## Substitution energy and density of states near the Fermi level of point defects in crystals that contain silicon

For 12 point defects in crystals that contain silicon, the table gives substitution energy and density of states near the Fermi level as calculated with PBE in GPAW.

| crystal | crystal structure | defect | substitution energy (eV) | DOS within 0.4 eV of the Fermi level (states/eV per atom) |
|---|---|---|---|---|
| Zr3Cu4Si2 | P-62m | As-doped, cell of 27 atoms | −0.219 | 0.42 |
| TaSiC2 | P6_3mc | V-doped, cell of 32 atoms | −0.039 | 0.37 |
| BaSi2 | CdI2 type | La-doped, cell of 27 atoms | −0.455 | 0.35 |
| CoNi3Si8 | Pm-3m | Ag-doped, cell of 24 atoms | 3.435 | 0.27 |
| ZnSiAs2 | R3m | Sb-doped, cell of 28 atoms | 1.742 | 0.25 |
| Si2Ge3Sn | P3m1 | S-doped, cell of 24 atoms | 0.336 | 0.22 |
| CoNiSi4 | P4/mmm | Pt-doped, cell of 24 atoms | 0.222 | 0.21 |
| Si2GeC | Pmm2 | Co-doped, cell of 32 atoms | −2.704 | 0.20 |
| CaSiGe | R3m | Ga-doped, cell of 36 atoms | −0.086 | 0.17 |
| SiGe | Iba2 | Al-doped, cell of 32 atoms | 0.091 | 0.14 |
| Si2GeSn | P3m1 | Sb-doped, cell of 32 atoms | 0.456 | 0.13 |
| SiGe2Sn | R3m | B-doped, cell of 28 atoms | 1.075 | 0.12 |

No clear link between substitution energy and density of states near the Fermi level appears in these data. The highest substitution energy in the table belongs to Ag-doped CoNi3Si8, 3.435 eV, the lowest to Co-doped Si2GeC, −2.704 eV.

The energies given are for neutral defects whose atoms come from or go to the pure elements.